This entry collects the band gap and volume per atom of 10 crystals of four elements. The values are results of rVV10+U calculations performed with the unnamed code.

```
crystal    structure  band gap (eV)  volume per atom (Å³)
YTiAl2O6       I-42m          2.446                 9.965
YScAl2O6       I-42m          2.948                10.019
LuYAl2O6       I-42m          3.767                10.275
YAl2BiO6       I-42m          2.656                10.768
KLaTi2O6        Amm2          2.313                12.365
KLaSn2O6      P4/mmm          1.062                13.970
HfTiPb2O6       Pmm2          2.389                14.021
ZrTiPb2O6       Pmm2          2.372                14.203
KLaHf2O6        Amm2          3.478                14.301
KLaZr2O6        Amm2          3.166                14.546
```

The values of band gap lie between 1.062 eV, found for KLaSn2O6, and 3.767 eV, found for LuYAl2O6. No clear relation between the band gap and the volume per atom can be discerned in this table. A steady rise in the band gap is seen as one element moves down its group: KLaTi2O6 2.313 eV, KLaZr2O6 3.166 eV, KLaHf2O6 3.478 eV.